**Debye temperature and minimum optical phonon frequency calculated for crystals that contain arsenic**

The following table contains Debye temperature and minimum optical phonon frequency for 9 crystals that contain arsenic. The values were calculated with UPET at the PET-MAD-S 1.6 level.

```
crystal            elastic Debye temperature (K)  min. optical phonon at Γ (cm⁻¹)
Al6GaAs6P (Cm)                             386.3                               72
Ca2Li2SbAs (Pmm2)                          316.4                               48
Al3AsP2 (Imm2)                             475.4                              116
Al5SbAs2P2 (Imm2)                          397.1                               66
CsSnAs (P6_3mc)                            169.3                               34
Al2GaAsN2 (I-4m2)                          526.8                              145
V2SiAs2S2 (P-6m2)                          369.1                             -309
AlInSbAs (Pmm2)                            250.6                               59
Al3B2As3P2 (R3m)                           517.0                               63
```

Crystals with a higher minimum optical phonon frequency tend to have a higher Debye temperature as well. This tendency is not followed by Al6GaAs6P and Al3B2As3P2. Although Al6GaAs6P has the higher minimum optical phonon frequency (72 cm⁻¹ against 63 cm⁻¹), its Debye temperature is lower (386.3 K against 517.0 K). The tendency is likewise not followed by AlInSbAs and V2SiAs2S2. The higher minimum optical phonon frequency is found for AlInSbAs (59 cm⁻¹, compared with -309 cm⁻¹ for V2SiAs2S2), while the Debye temperature of AlInSbAs, 250.6 K, is lower than that of V2SiAs2S2, 369.1 K. For the 6 crystals that contain aluminium, the Debye temperature averages 425.5 K, whereas the remaining crystals average 284.9 K. The Debye temperature ranges from 169.3 K for CsSnAs to 526.8 K for Al2GaAsN2. Where a phonon frequency is shown as negative, an imaginary frequency is meant. A structure with an imaginary frequency is not stable in the form in which it was calculated.